I've put the minimum direct gaps of 9 crystals of space group I4_1/a that contain oxygen into the table below. The figures come from mBJ calculations run in VASP 6.6.1. I should mention that the crystal structures were relaxed beforehand with r2SCAN, not with the method used here. Just to be clear, the mean atomic masses are not computed results but are simply derived from the formulae.

```
crystal  mean atomic mass (u)  minimum direct gap (eV)
ScVO4                    26.6                     3.30
LuVO4                    48.3                     3.50
YVO4                     34.0                     3.63
TiGeO4                   30.7                     3.66
SrMoO4                   41.3                     4.37
ZrGeO4                   38.0                     5.43
ZrHfO4                   55.6                     5.49
SrWO4                    55.9                     5.50
HfGeO4                   52.5                     6.38
```

The minimum direct gap is largest for HfGeO4, at 6.38 eV, and smallest for ScVO4, at 3.30 eV. In most cases a higher mean atomic mass goes with a larger minimum direct gap, although there are exceptions.

There are exceptions, such as LuVO4 compared with TiGeO4. The mean atomic mass is higher for LuVO4, at 48.3 u rather than 30.7 u, and yet the minimum direct gap is smaller, at 3.50 eV rather than 3.66 eV. Replacing one element by the next one down its group raises the minimum direct gap at each step: TiGeO4 3.66 eV, ZrGeO4 5.43 eV, HfGeO4 6.38 eV. Split the table into the 3 crystals that contain vanadium and the rest, and the mean minimum direct gap is 3.48 eV in the first group and 5.14 eV in the second.